Calculations with PBE+D3(BJ) in the unnamed code were carried out for 6 crystals of the 2H-MoS2 type. The table gives the resulting lattice parameter a and width of the top valence band.

```
crystal  a (Å)  top valence band width (eV)
MoSe2     3.28                         1.39
MoTe2     3.50                         1.03
PbI2      4.40                         0.64
WSe2      3.28                         1.52
MoS2      3.15                         1.69
WS2       3.15                         1.88
```

There is a general tendency for the lattice parameter a to be smaller in crystals with a larger width of the top valence band. Descending one group of the periodic table gives the series MoS2 3.15 Å, MoSe2 3.28 Å, MoTe2 3.50 Å. The lattice parameter a increases steadily along it.